# Crystals that contain oxygen: band gap, density, volume per atom and effective hole mass

The table lists the band gap, density, volume per atom and effective hole mass of 10 crystals that contain oxygen, all calculated with r2SCAN in VASP 6.6.1.

| crystal | band gap (eV) | density (g/cm³) | volume per atom (Å³) | hole mass (mₑ) |
|---|---|---|---|---|
| Li2CrO4 (Cmcm) | 2.543 | 2.9 | 10.669 | 1.932 |
| TiSiO4 (Pmn2_1) | 2.032 | 4.3 | 9.105 | 1.683 |
| Hf2GeO6 (P-3m1) | 2.782 | 9.6 | 10.112 | 0.998 |
| GdInO3 (P3m1) | 2.145 | 8.0 | 13.299 | 0.985 |
| Ca3ZnO4 (R-3m) | 3.803 | 4.1 | 12.731 | 0.960 |
| MgZnCdO3 (Cmc2_1) | 1.446 | 5.3 | 13.095 | 0.850 |
| CaTi2SnO6 (P4mm) | 1.311 | 4.6 | 12.611 | 0.672 |
| TiSnPb2O6 (I4mm) | 2.941 | 8.6 | 13.045 | 0.650 |
| ZrTiPb2O6 (Fm-3m) | 2.780 | 8.1 | 13.251 | 0.477 |
| LaZnPO (P4/nmm) | 0.925 | 5.8 | 18.107 | 0.439 |

Among these crystals, Li2CrO4 has the largest effective hole mass, at 1.932 mₑ, while LaZnPO has the smallest, at 0.439 mₑ. In general, a larger volume per atom goes with a smaller effective hole mass in this table. An exception is GdInO3 against CaTi2SnO6: GdInO3 has the larger volume per atom of the two (13.299 Å³ against 12.611 Å³), yet its effective hole mass of 0.985 mₑ is larger than that of CaTi2SnO6 (0.672 mₑ).